Point defects in crystals that contain manganese and their maximum shift of a host atom and outward shift of the neighbours

In this section we compare 9 point defects in crystals that contain manganese. With PET-OMat-S in UPET, we calculate their maximum shift of a host atom and outward shift of the neighbours, which the table lists.

```
crystal      crystal structure                                                             defect  max. shift of a host atom (Å)  mean outward shift of neighbours (Å)
MnGa2Se4                 I-42m                                Ga-on-Mn antisite, cell of 28 atoms                          0.066                                -0.049
MnFe2Co6Si3             I4/mmm  Mn-on-Co antisite (next to 2 Fe, 2 Mn and 4 Si), cell of 24 atoms                          0.011                                -0.009
Mg3MnO4                   C2/m                O vacancy (next to 5 Mg and 1 Mn), cell of 31 atoms                          0.157                                 0.001
MnCoNi6                 P4/mmm                                Ni-on-Co antisite, cell of 32 atoms                          0.009                                 0.008
Mn3Ir                 P6_3/mmc                                Ir-on-Mn antisite, cell of 24 atoms                          0.054                                 0.034
Mn2FeIr                Heusler                                Ir-on-Mn antisite, cell of 32 atoms                          0.092                                 0.060
Na6MnCl8                 Fm-3m                         Cl vacancy (5-fold site), cell of 29 atoms                          0.114                                 0.072
Li2Mn3CdO8                R-3m                                       Mn vacancy, cell of 27 atoms                          0.356                                 0.271
Rb2MnS2                   Ibam                                       Mn vacancy, cell of 29 atoms                          0.624                                 0.332
```

Crystals with a larger maximum shift of a host atom tend to have a larger outward shift of the neighbours as well. The Ga-on-Mn antisite in MnGa2Se4 does not follow this trend. Its maximum shift of a host atom is larger than that of the Ni-on-Co antisite in MnCoNi6 (0.066 Å against 0.009 Å), but its outward shift of the neighbours is smaller (-0.049 Å against 0.008 Å). At 0.332 Å, the outward shift of the neighbours of the Mn vacancy in Rb2MnS2 is the largest outward shift of the neighbours in the table. The smallest outward shift of the neighbours belongs to the Ga-on-Mn antisite in MnGa2Se4, with -0.049 Å.